### Results for crystals that contain silicon: volume per atom, Young's modulus and maximum zone-centre phonon frequency without LO shift

MACE 0.3.16 was used to calculate volume per atom, Young's modulus and maximum zone-centre phonon frequency without LO shift at the MACE-MPA-0 level for 9 crystals that contain silicon, and the table reports the values obtained.

| crystal | structure | volume per atom (Å³) | Young's modulus (GPa) | max. phonon at Γ, no LO shift (cm⁻¹) |
|---|---|---|---|---|
| CaScSi | P4/nmm | 24.2 | 72.15 | 244.8 |
| Zr2HfTiSi8 | Amm2 | 16.0 | 244.90 | 417.8 |
| ZrSi3Ge2C2 | Cm | 15.0 | 102.42 | 689.1 |
| CoPtSi4 | P4/mmm | 14.6 | 89.32 | 335.6 |
| HfVSiC | R3m | 13.7 | 153.50 | 482.9 |
| W3MoSi8 | Cmmm | 13.5 | 478.87 | 399.8 |
| TiWSi4 | Cmmm | 13.4 | 355.81 | 397.7 |
| IrRuSi2 | P2_1 | 13.1 | 301.57 | 370.4 |
| CoIrSi2 | P2_1 | 12.1 | 287.90 | 408.8 |

The largest value of volume per atom is found for CaScSi, the smallest for CoIrSi2. The two values are 24.2 Å³ and 12.1 Å³. Crystals with a higher Young's modulus mostly have a smaller volume per atom. The tendency does not hold for W3MoSi8 compared with CoIrSi2. Although the Young's modulus of W3MoSi8 is higher (478.87 GPa against 287.90 GPa), its volume per atom, 13.5 Å³, is larger than the 12.1 Å³ of CoIrSi2. Another exception occurs for Zr2HfTiSi8 relative to CoPtSi4. Young's modulus: 244.90 GPa for Zr2HfTiSi8, 89.32 GPa for CoPtSi4, so the Young's modulus of Zr2HfTiSi8 is higher. Volume per atom: 16.0 Å³ for Zr2HfTiSi8, 14.6 Å³ for CoPtSi4, so the volume per atom of Zr2HfTiSi8 is larger.